## Crystals that contain gallium and their calculated band gaps

For 15 crystals that contain gallium, the table gives the band gaps. These are calculated values, obtained with PBEsol0 in VASP 6.6.1. The crystal structures used here had been relaxed beforehand with r2SCAN. We include the mean atomic mass for reference. It comes from the chemical formula, not from the calculations.

```
crystal               band gap (eV)  mean atomic mass (u)
AlGa2In3Sb6 (P31m)            1.044                103.45
AlGa3TlP5 (R3m)               1.954                 59.54
AlGa2SbAs2 (P3m1)             0.975                 73.01
AlGaSbAs (P3m1)               1.618                 73.35
GaInAs2 (P3m1)                1.088                 83.60
Ga3In3Sb5P (Pm)               1.068                 99.45
AlGa2In2Sb5 (C222_1)          1.196                100.49
GaIn5As6 (P-4m2)              1.050                 91.11
ScAl4Ga3N8 (Cm)               5.039                 29.63
GaIn3N4 (P3m1)                1.627                 58.78
YScGaN3 (Imm2)                2.635                 40.93
GaIn3N4 (Pm)                  1.701                 58.78
Al2GaIn3Sb6 (P31m)            1.398                 99.89
ScAl2GaIn2N6 (Cm)             3.426                 40.19
AlGa2In2Sb5 (I-4m2)           1.239                100.49
```

In most of the table, the mean atomic mass falls as the band gap rises, so that a larger band gap tends to come with a lower mean atomic mass. AlGa2In2Sb5 (I-4m2) and AlGa2SbAs2 go against the tendency. Although the band gap of AlGa2In2Sb5 (I-4m2) is larger (1.239 eV versus 0.975 eV), its mean atomic mass is higher than that of AlGa2SbAs2 (100.49 u versus 73.01 u). Compare also AlGa2In2Sb5 (C222_1) with GaIn5As6: with 1.196 eV against 1.050 eV, the band gap of AlGa2In2Sb5 (C222_1) is larger, and still the mean atomic mass of AlGa2In2Sb5 (C222_1) is higher, at 100.49 u against 91.11 u for GaIn5As6.